Calculated maximum zone-centre phonon frequency without LO shift, formation energy and minimum optical phonon frequency for crystals of space group R3m

Here I have collected maximum zone-centre phonon frequency without LO shift, formation energy and minimum optical phonon frequency for 11 crystals of space group R3m. All values were calculated with MACE-MPA-0, using MACE 0.3.16.

```
crystal     max. phonon at Γ, no LO shift (cm⁻¹)  formation energy (eV/atom)  min. optical phonon at Γ (cm⁻¹)
CsLiTaNbO6                                 833.7                      -2.551                           114.02
BaZrO2                                     498.6                      -2.437                            65.65
Mg2BiCl                                    248.8                      -0.610                           -49.32
Al4GaSbAs4                                 338.7                      -0.395                            40.45
YVNi2Sn2                                   244.0                      -0.328                            75.45
GaIn6P7                                    336.2                      -0.243                            31.16
Si7GeC8                                    861.2                      -0.184                            90.31
CdSiN2                                     979.0                      -0.171                           118.90
CoAuSi2As2                                 286.7                       0.032                           -49.06
GeSb7                                      164.9                       0.045                            46.53
CeGa3B3                                    997.1                       0.144                           -43.69
```

Sorting by minimum optical phonon frequency does not bring the formation energies into any recognisable order. The formation energy is highest for CeGa3B3, with 0.144 eV/atom, and lowest for CsLiTaNbO6, with -2.551 eV/atom. When the table shows a phonon frequency below zero, it should be read as imaginary. That points to a structure that is not stable as it stands in this form.